Calculations with PBEsol in FLEUR provide the band gaps of 8 crystals that contain arsenic, which are given in the table below. Before the present calculations, all structures were relaxed with r2SCAN. The mean atomic mass is not a result of the calculations. It follows directly from the chemical formula.

```
crystal     structure  band gap (eV)  mean atomic mass (u)
GaBSbAs          Pmm2            0.0                 69.30
Nb3AsP2            Cc            0.0                 69.26
B3As2P           Imm2            1.0                 35.54
Ga3AlAs4        P-43m            0.7                 66.98
Al2GaSb2As       Imm2            0.5                 73.69
LuCuHgAs2        P3m1            0.0                117.79
Ga2SbAs           R3m            0.0                 84.03
Al3AsP2          P3m1            1.3                 36.30
```

The 3 crystals that contain aluminium have a mean band gap of 0.8 eV, while the others have one of 0.2 eV. On the whole, the crystals with the higher mean atomic mass are those with the smaller band gap. An exception is Al2GaSb2As. Its mean atomic mass of 73.69 u exceeds the 69.26 u of Nb3AsP2, but its band gap, 0.5 eV, is larger than that of Nb3AsP2, 0.0 eV.